## A table of Debye temperature and Young's modulus for crystals that contain magnesium

Here we collect the Debye temperature and Young's modulus of 17 crystals that contain magnesium. Every value was calculated with MACE-MPA-0, using MACE.

```json
[
  {"crystal": "MgZn2CdTe4 (P3m1)", "elastic Debye temperature (K)": 186.7, "Young's modulus (GPa)": 41.86},
  {"crystal": "MgWN2 (P6_3/mmc)", "elastic Debye temperature (K)": 456.0, "Young's modulus (GPa)": 218.78},
  {"crystal": "Mg2SeS (P3m1)", "elastic Debye temperature (K)": 288.7, "Young's modulus (GPa)": 45.32},
  {"crystal": "BaMgGa (P4/nmm)", "elastic Debye temperature (K)": 192.7, "Young's modulus (GPa)": 34.61},
  {"crystal": "Ca2MgSe3 (Cc)", "elastic Debye temperature (K)": 162.9, "Young's modulus (GPa)": 19.39},
  {"crystal": "MgZnSe2 (P6_3mc)", "elastic Debye temperature (K)": 255.3, "Young's modulus (GPa)": 54.09},
  {"crystal": "MgSiAs2 (R-3m)", "elastic Debye temperature (K)": 368.1, "Young's modulus (GPa)": 99.34},
  {"crystal": "SrMgS2 (P4/mmm)", "elastic Debye temperature (K)": 392.2, "Young's modulus (GPa)": 89.16},
  {"crystal": "Mg4CdTe4Se (R-3m)", "elastic Debye temperature (K)": 231.7, "Young's modulus (GPa)": 56.22},
  {"crystal": "MgSc2In2CdO8 (Pm)", "elastic Debye temperature (K)": 390.1, "Young's modulus (GPa)": 105.96},
  {"crystal": "MgMn2GaNi4 (R-3m)", "elastic Debye temperature (K)": 353.2, "Young's modulus (GPa)": 117.80},
  {"crystal": "Mg2SiGeO6 (Cc)", "elastic Debye temperature (K)": 634.8, "Young's modulus (GPa)": 166.59},
  {"crystal": "Mg2Zn3O5 (R3m)", "elastic Debye temperature (K)": 462.9, "Young's modulus (GPa)": 118.78},
  {"crystal": "Mg6ZnCdSe8 (C2/m)", "elastic Debye temperature (K)": 332.2, "Young's modulus (GPa)": 91.03},
  {"crystal": "Mg2Pb2Te3Se (Pmmm)", "elastic Debye temperature (K)": 200.0, "Young's modulus (GPa)": 57.37},
  {"crystal": "Mg3CdTe3S (Pmm2)", "elastic Debye temperature (K)": 202.0, "Young's modulus (GPa)": 38.28},
  {"crystal": "MgRh4O8 (R3m)", "elastic Debye temperature (K)": 321.3, "Young's modulus (GPa)": 78.82}
]
```

As a rule of thumb, the Debye temperature tends to be higher where the Young's modulus is higher. There are exceptions. Not every crystal fits, though. MgMn2GaNi4 has a higher Young's modulus than SrMgS2 (117.80 GPa against 89.16 GPa), yet a lower Debye temperature (353.2 K against 392.2 K). Of all the crystals in the table, MgWN2 has the highest Young's modulus at 218.78 GPa, while Ca2MgSe3 has the lowest Young's modulus at 19.39 GPa. On average, the Young's modulus is 53.90 GPa for the 6 crystals that contain selenium and 100.91 GPa for the rest.